# Table of band gap and lattice parameter a for crystals of space group R3 that contain oxygen

Below are the band gap and lattice parameter a for 6 crystals of space group R3 that contain oxygen. I computed every value with rSCAN in VASP 6.6.1.

```
crystal     band gap (eV)  a (Å)
Sc2AlGaO6            5.39   5.12
ScAlGaInO6           3.86   5.16
AlGaIn2O6            2.85   5.20
LiTa2AgO6            2.68   5.37
LiTaNbAgO6           2.43   5.38
Li2BiSbO6            2.17   5.34
```

- The lattice parameter a of LiTaNbAgO6, 5.38 Å, is the largest lattice parameter a here, while that of Sc2AlGaO6, 5.12 Å, is the smallest lattice parameter a.
- As a rough rule, a larger band gap comes with a smaller lattice parameter a in these crystals.
- I note LiTa2AgO6 as an exception. Against Li2BiSbO6, it has the larger band gap (2.68 eV against 2.17 eV), while its lattice parameter a is larger (5.37 Å against 5.34 Å).
- Averaged over the 3 crystals that contain gallium, the lattice parameter a is 5.16 Å. For the rest it is 5.36 Å.